Calculated density of states at the Fermi level and mean nearest-neighbour distance of single layers

For 6 single layers, density of states at the Fermi level and mean nearest-neighbour distance were computed with the unnamed plane-wave code at the PBE+D3(BJ) level and are collected below.

```
crystal     DOS at the Fermi level (states/eV per atom)  mean nearest-neighbour distance (Å)
WMoTe4                                             0.19                                2.740
TiSnSe2S2                                          0.20                                2.506
CuSnO2                                             0.23                                2.019
HfTeSe                                             0.27                                2.741
NbPt2Se3S3                                         0.36                                2.470
TaSe2                                              0.91                                2.600
```

The largest mean nearest-neighbour distance in the table belongs to HfTeSe (2.741 Å), the smallest to CuSnO2 (2.019 Å). Within this table, mean nearest-neighbour distance gives little indication of density of states at the Fermi level.